The following table gives minimum optical phonon frequency, density and volume per atom for 11 crystals that contain copper. Each value is a calculated one. The method is SevenNet-0, and the program is SevenNet 0.13.0.

<table>
<tr><th>crystal</th><th>structure</th><th>min. optical phonon at Γ (cm⁻¹)</th><th>density (g/cm³)</th><th>volume per atom (Å³)</th></tr>
<tr><td>CdCu2GeO4</td><td>I4mm</td><td>−188.2</td><td>6.391</td><td>12.22</td></tr>
<tr><td>InCu3O2</td><td>Cmce</td><td>−44.6</td><td>6.282</td><td>14.87</td></tr>
<tr><td>CuAu2Sn</td><td>Heusler</td><td>54.4</td><td>13.040</td><td>18.34</td></tr>
<tr><td>Rb2Cu3S4</td><td>Fmmm</td><td>51.2</td><td>3.759</td><td>24.04</td></tr>
<tr><td>ScInCu2O4</td><td>P2/m</td><td>35.1</td><td>5.322</td><td>13.68</td></tr>
<tr><td>MgCuO2</td><td>R-3m</td><td>141.0</td><td>5.128</td><td>9.70</td></tr>
<tr><td>NiCu2Sn</td><td>Pmmn</td><td>73.2</td><td>9.223</td><td>13.71</td></tr>
<tr><td>LiCuPt</td><td>Imma</td><td>44.1</td><td>9.567</td><td>15.37</td></tr>
<tr><td>Ta2CuIr</td><td>I4/mmm</td><td>52.0</td><td>16.409</td><td>15.63</td></tr>
<tr><td>CoCu</td><td>Cmmm</td><td>−73.2</td><td>8.853</td><td>11.49</td></tr>
<tr><td>FeCu2Sn</td><td>Amm2</td><td>71.5</td><td>8.841</td><td>14.16</td></tr>
</table>

In this table, the minimum optical phonon frequency of MgCuO2 is the highest, at 141.0 cm⁻¹. That of CdCu2GeO4 is the lowest, at −188.2 cm⁻¹. We find no clear link between the volume per atom and the minimum optical phonon frequency here. In the table, a negative frequency stands for an imaginary one. An imaginary frequency means the structure is not stable in this form.